**Crystals of space group Pm and their calculated density and volume per atom**

Calculations with PBEsol, carried out in VASP, provide the density and volume per atom of the 9 crystals of space group Pm listed in the table below.

```
crystal        density (g/cm³)  volume per atom (Å³)
Cs4Pb4Br11Cl             5.186                 36.42
Al5Ga3In2Sb10            4.941                 30.10
Zn2Hg2Te3S               6.816                 28.83
ScAlGa4In2As8            4.948                 24.75
Bi4IBr3O4                7.861                 22.30
Si4Sn3C                  4.614                 21.61
HfTiNb4Mn2P4             8.067                 14.27
CoPd6PtSi8               8.181                 14.17
Nb2W2Si7Ge               8.089                 14.07
```

- The largest volume per atom in the table belongs to Cs4Pb4Br11Cl, at 36.42 Å³, while the smallest is that of Nb2W2Si7Ge, at 14.07 Å³.
- Crystals with a larger volume per atom tend to have a lower density, although the relation is not strict.
- The tendency does not hold for Cs4Pb4Br11Cl and Si4Sn3C. The volume per atom is 36.42 Å³ for Cs4Pb4Br11Cl and 21.61 Å³ for Si4Sn3C, but the density of Cs4Pb4Br11Cl, 5.186 g/cm³, is higher than the 4.614 g/cm³ of Si4Sn3C.
- Although Cs4Pb4Br11Cl has the larger volume per atom, it is the denser of the two. This is because its atoms are heavier on average, with a mean atomic mass of 113.7 u against 60.1 u for Si4Sn3C. Since density is the mean atomic mass divided by the volume per atom, the heavier atoms more than compensate for the additional volume.
- Averaged over the 3 crystals that contain silicon, the volume per atom is 16.62 Å³. For the others, the mean is 26.11 Å³.